So we have 13 sheets that contain antimony. For each, the table shows the electron affinity, ionisation energy and minimum direct gap, calculated with LDA. The code was CP2K 2026.2. We didn't relax the structures in this step. They'd been relaxed with PBE+D3(BJ) before.

```
crystal,form,electron affinity (eV),ionisation energy (eV),minimum direct gap (eV)
Bi2Sb2Te3S3,2 layers,4.88,5.27,0.412
GaSbTeSe2,2 layers,4.87,5.11,0.404
BiSbTe2Se,3 layers,4.76,5.06,0.318
Sb4Te3S3,single layer,4.74,5.28,0.768
Bi3SbTe6,2 layers,4.67,5.15,0.528
BiSbTe3,2 layers,4.63,5.08,0.492
Bi2Sb4Te9,2 layers,4.61,5.04,0.476
BiSb3Te6,2 layers,4.58,5.00,0.457
Sb2Se3,single layer,4.56,5.31,0.793
Bi4Sb2Te9,single layer,4.55,5.35,1.094
BiSbTe2S,single layer,4.54,5.34,1.101
Sc2Sb2Te3S3,single layer,4.48,5.35,1.204
Sb2Te3,single layer,4.30,5.05,0.827
```

The electron affinity and the minimum direct gap mostly pull in opposite directions. The crystals with the larger electron affinity tend to have the smaller minimum direct gap. The trend isn't perfect. Compare Sb4Te3S3 with BiSb3Te6. Electron affinity: 4.74 eV and 4.58 eV. Minimum direct gap: 0.768 eV and 0.457 eV. So Sb4Te3S3 has the larger electron affinity, but its minimum direct gap is larger.